Survey of crystals of space group Cmcm: formation energy and volume per atom

This table gives calculated formation energy and volume per atom for 7 crystals of space group Cmcm. The method is SevenNet-0, and the program is SevenNet. No calculation enters the mean atomic mass, which is fixed by the formula of each crystal.

| crystal | mean atomic mass (u) | formation energy (eV/atom) | volume per atom (Å³) |
|---|---|---|---|
| Li2SeO4 | 22 | -1.42 | 11.4 |
| CaRhO3 | 38 | -1.72 | 11.5 |
| MgSn2O5 | 43 | -1.93 | 13.5 |
| Y3TaO7 | 51 | -3.43 | 13.5 |
| La3NbO7 | 57 | -3.32 | 15.3 |
| BaFe2S3 | 58 | -1.03 | 20.1 |
| BaPIO2 | 65 | -1.87 | 23.6 |

BaPIO2 has the largest volume per atom in the table, 23.6 Å³, and Li2SeO4 has the smallest, at 11.4 Å³. The mean atomic mass and the volume per atom tend to rise together: a higher mean atomic mass usually comes with a larger volume per atom.